We calculated the maximum atomic spin moments of 12 crystals of space group Cmme that contain oxygen with r2SCAN, using VASP. The results are given in the table. Before these calculations, the structures were relaxed with PBE+U. Mean atomic masses are taken from the formulas, not from the calculations.

```
crystal    mean atomic mass (u)  max. spin moment of an atom (μB)
MgVB3O7                      18                              1.86
MgFeB3O7                     19                              4.15
SrCrB3O7                     24                              2.89
LuCoGe2O7                    45                              1.88
MgNiB3O7                     19                              0.97
CaCoB3O7                     20                              0.00
K2LiFeO3                     27                              3.83
LaTlFeO4                     66                              3.81
SrCoB3O7                     24                              3.05
MnGaB3O7                     22                              4.64
YMnGe2O7                     36                              3.73
LaCoSi2O7                    33                              1.88
```

MnGaB3O7 has the largest maximum atomic spin moment, at 4.64 μB, and CaCoB3O7 the smallest, at 0.00 μB. Across the table, the maximum atomic spin moment does not predict the mean atomic mass in any clear way. The 3 crystals that contain iron have a mean maximum atomic spin moment of 3.93 μB. The others have a mean of 2.32 μB.